## Bismuth-doped crystals and their distance to the site's neighbours and change in volume per atom

We consider here 6 bismuth-doped crystals, whose distance to the site's neighbours and change in volume per atom were computed with HSEsol in the unnamed plane-wave code and are listed in the table that follows.

```
crystal        crystal structure                      defect  mean distance to neighbours (Å)  change in volume (%)
Ag2HgSnTe2Se2               Fmm2  Bi-doped, cell of 32 atoms                            2.902                   1.5
AlRu                   CsCl type  Bi-doped, cell of 32 atoms                            2.617                   2.3
ZrO2                      P2_1/c  Bi-doped, cell of 48 atoms                            2.238                   1.2
MoN                      WC type  Bi-doped, cell of 36 atoms                            2.383                   3.8
Pt2Ge                       P31m  Bi-doped, cell of 54 atoms                            2.713                   1.4
CdSiP2                     I-42d  Bi-doped, cell of 40 atoms                            2.739                   1.2
```

No crystal in the table exceeds Bi-doped Ag2HgSnTe2Se2 in distance to the site's neighbours (2.902 Å), and none falls below Bi-doped ZrO2 (2.238 Å). As far as these crystals are concerned, the distance to the site's neighbours and the change in volume per atom seem to vary independently.